Collected below are the band gap and mean nearest-neighbour distance of 12 crystals of space group Cmc2_1, obtained from PBEsol calculations carried out with SIESTA. Strictly speaking, the mean atomic mass is not an outcome of the calculations but a consequence of the composition given by the formula.

<table>
<tr><th>crystal</th><th>band gap (eV)</th><th>mean nearest-neighbour distance (Å)</th><th>mean atomic mass (u)</th></tr>
<tr><td>Si2N2O</td><td>5.237</td><td>1.68</td><td>20</td></tr>
<tr><td>Ge2N2O</td><td>2.627</td><td>1.81</td><td>38</td></tr>
<tr><td>Al4CO4</td><td>3.796</td><td>1.82</td><td>20</td></tr>
<tr><td>Ga4CO4</td><td>2.713</td><td>1.89</td><td>39</td></tr>
<tr><td>ZnGeO2</td><td>1.231</td><td>1.93</td><td>43</td></tr>
<tr><td>Na2GeO3</td><td>2.890</td><td>1.95</td><td>28</td></tr>
<tr><td>Zr3N2O3</td><td>2.733</td><td>2.08</td><td>44</td></tr>
<tr><td>ScIn2N3</td><td>1.587</td><td>2.12</td><td>53</td></tr>
<tr><td>Li2SnS3</td><td>2.053</td><td>2.40</td><td>38</td></tr>
<tr><td>Mg2ZnSe2S</td><td>2.417</td><td>2.43</td><td>51</td></tr>
<tr><td>Na2S3</td><td>1.058</td><td>2.43</td><td>28</td></tr>
<tr><td>K2S3</td><td>1.156</td><td>2.53</td><td>35</td></tr>
</table>

A larger band gap generally goes along with a smaller mean nearest-neighbour distance in this table. Counter to this trend, the band gap of Na2GeO3 (2.890 eV) is larger than that of Ge2N2O (2.627 eV), and yet the mean nearest-neighbour distance of Na2GeO3 (1.95 Å) is larger than that of Ge2N2O (1.81 Å).

Band gaps calculated with PBEsol are usually smaller than measured ones.